Calculated elastic constant C44 and bulk modulus of crystals of space group P4/mmm

This table contains calculated elastic constant C44 and bulk modulus for 14 crystals of space group P4/mmm. Method: MACE-MPA-0. Program: MACE.

| crystal | C44 (GPa) | bulk modulus (GPa) |
|---|---|---|
| Zr3HfS8 | 0.9 | 103.12 |
| CsBaI2Cl | 2.4 | 11.60 |
| CdPdO2 | 12.5 | 147.62 |
| CdSnSeS | 15.8 | 49.90 |
| ZrHfSiB | 37.6 | 142.49 |
| ZrNbRu2 | 42.0 | 177.26 |
| Zr2TaAlW4 | 50.6 | 184.67 |
| La2ScTiO6 | 75.3 | 180.55 |
| CaTi2SnO6 | 84.5 | 184.13 |
| TaAl2Rh | 106.7 | 183.72 |
| GaCo4Ni3 | 115.7 | 189.39 |
| MnFeNi5Pd | 123.3 | 180.89 |
| NbCoRu2 | 127.0 | 252.86 |
| LiGaO2 | 138.9 | 171.21 |

Across the table, the bulk modulus ranges from 11.60 GPa for CsBaI2Cl to 252.86 GPa for NbCoRu2. Where the elastic constant C44 is higher, the bulk modulus is mostly higher as well. The tendency does not hold in every case. Compare LiGaO2 and Zr2TaAlW4: the former has the higher elastic constant C44 (138.9 GPa against 50.6 GPa), but its bulk modulus is lower (171.21 GPa against 184.67 GPa).